For 16 crystals of space group R-3, the table lists band gaps. These are calculated values, obtained with LDA in CP2K. These calculations start from structures relaxed earlier with PBEsol. I worked out the mean atomic mass from each formula, so it isn't a product of the calculations.

```
crystal,band gap (eV),mean atomic mass (u)
La2AlFeO6,0.208,45.7
CuSnO3,0.000,46.1
ScInB2O6,3.995,27.7
YCu3Te3,0.526,94.6
GaFeO3,0.803,34.7
ScGaO3,4.065,32.5
GaInO3,1.583,46.5
CaCdC2O6,3.417,27.3
La2ScFeO6,0.447,47.5
La2InFeO6,0.489,54.4
Sc2O3,4.041,27.6
TiAlBi2O6,0.000,58.9
CdTiO3,2.913,41.7
La2MnFeO6,0.000,48.5
KBrF6,3.857,29.1
CdSnO3,0.901,55.8
```

In most cases a larger band gap goes with a lower mean atomic mass, although there are exceptions. The trend breaks down for YCu3Te3 and CuSnO3. Although YCu3Te3 has the larger band gap of the two (0.526 eV and 0.000 eV), its mean atomic mass is higher than that of CuSnO3 (94.6 u and 46.1 u).

CdSnO3 is another exception: its band gap is larger than that of La2AlFeO6 (0.901 eV against 0.208 eV), yet its mean atomic mass is higher (55.8 u against 45.7 u). If you take the 4 crystals that contain scandium, their mean band gap comes to 3.137 eV, against 1.225 eV for the remainder.